### Calculated band gap, mean nearest-neighbour distance and density of crystals that contain barium

Below are band gap, mean nearest-neighbour distance and density of 16 crystals that contain barium, calculated with r2SCAN using the unnamed plane-wave code. The column of mean atomic mass is taken from the formulas alone.

```
crystal,mean atomic mass (u),band gap (eV),mean nearest-neighbour distance (Å),density (g/cm³)
Ba2YCu3O8 (P4/mmm),48.7,0.00,2.1027,6.586
Ba2FeMoO6 (Fm-3m),52.2,0.00,2.1463,6.615
BaSrRu2O6 (Amm2),52.3,0.00,2.1138,6.868
BaSrZn2S2O2 (Amm2),56.5,2.81,2.2599,5.054
BaZnO2 (Cmcm),58.7,2.83,2.1720,6.291
Ba3HfSn2O9 (P4/mmm),64.8,2.27,2.2380,7.543
BaNbS3 (P6_3/mmc),65.3,0.00,2.6858,4.570
Ba2RuPbO6 (P4/mmm),67.9,0.00,2.2013,7.636
BaCl2 (P-62m),69.4,5.09,3.1574,3.914
BaSrPb2O6 (Imm2),73.5,0.49,2.2501,7.968
Ba2Tl2CuO6 (I4/mmm),76.6,0.00,2.1182,7.972
BaO (P6_3/mmc),76.7,2.53,2.6205,5.118
Ba4Se3S5 (P1),78.9,1.52,2.5515,4.182
Ba3Au2O6 (I4/mmm),82.0,0.00,2.2671,8.040
BaGa3Cu (I4mm),82.0,0.00,2.7218,6.396
BaSn2 (CdI2 type),124.9,0.00,3.1404,5.773
```

At the top of the range in mean nearest-neighbour distance stands BaCl2 with 3.1574 Å. At the bottom stands Ba2YCu3O8 with 2.1027 Å. On the whole, mean nearest-neighbour distance follows mean atomic mass: where the mean atomic mass is higher, the mean nearest-neighbour distance tends to be larger. The trend does not hold for Ba2Tl2CuO6 and BaSrZn2S2O2. Although the mean atomic mass of Ba2Tl2CuO6 is higher (76.6 u versus 56.5 u), its mean nearest-neighbour distance is smaller (2.1182 Å versus 2.2599 Å). The tendency also fails for Ba3Au2O6 and BaCl2. Although Ba3Au2O6 has the higher mean atomic mass of the two (82.0 u versus 69.4 u), its mean nearest-neighbour distance is smaller: 2.2671 Å against 3.1574 Å. Similar mean atomic masses (76.6 u for Ba2Tl2CuO6, 76.7 u for BaO) do not bring similar mean nearest-neighbour distances here: 2.1182 Å against 2.6205 Å.